Calculated values of formation energy and volume per atom across crystals of space group P4/mmm

The table below lists the calculated formation energy and volume per atom of 18 crystals of space group P4/mmm. All values were obtained with optB88-vdW in VASP 6.6.1.

```
crystal    formation energy (eV/atom)  volume per atom (Å³)
In2CuIr                         0.059                17.386
Al5Ag                          -0.013                16.764
Nb3In                          -0.015                19.081
RhRe                           -0.059                14.405
Al3NiCu2                       -0.341                12.852
GaRh5P                         -0.367                14.293
TaCo2Rh                        -0.368                12.929
Sn2TeSe                        -0.375                30.509
GaNi5P                         -0.423                11.643
TaCo2Ir                        -0.425                13.137
Sn2SeS                         -0.539                26.428
Al3NiRu2                       -0.684                13.092
Tl2BrCl                        -1.127                30.054
TiNbN2                         -1.497                10.394
GaPb2SbO6                      -1.591                12.880
K2BrCl                         -2.097                28.629
Rb2BrCl                        -2.124                32.104
Cs2BrCl                        -2.182                36.951
```

Of all the entries, Cs2BrCl reaches the largest volume per atom, 36.951 Å³, whereas TiNbN2 shows the smallest, 10.394 Å³. Sorting the crystals by volume per atom brings no visible order to their formation energy.